**Crystals of space group P2_13 that contain silicon: formation energies**

For 7 crystals of space group P2_13 that contain silicon, I calculated the formation energies with r2SCAN in GPAW. The results are in the table below. I should add that the mean atomic mass comes from the formula, not from the calculations.

| crystal | formation energy (eV/atom) | mean atomic mass (u) |
|---|---|---|
| BaPtSi | −1.0479 | 120.2 |
| RuSi | −0.6355 | 64.6 |
| IrSi | −0.5841 | 110.2 |
| CoSi | −0.4775 | 43.5 |
| OsSi | −0.3672 | 109.2 |
| NiSi | −0.3528 | 43.4 |
| MoSi | −0.3230 | 62.0 |

The formation energy and the mean atomic mass tend to move in opposite directions: crystals with a higher formation energy mostly show a lower mean atomic mass. For IrSi and RuSi the tendency is reversed. The formation energy is −0.5841 eV/atom for IrSi and −0.6355 eV/atom for RuSi, while the mean atomic mass is 110.2 u and 64.6 u, so that the mean atomic mass of IrSi is higher despite its higher formation energy. The formation energy is highest for MoSi and lowest for BaPtSi, at −0.3230 eV/atom and −1.0479 eV/atom.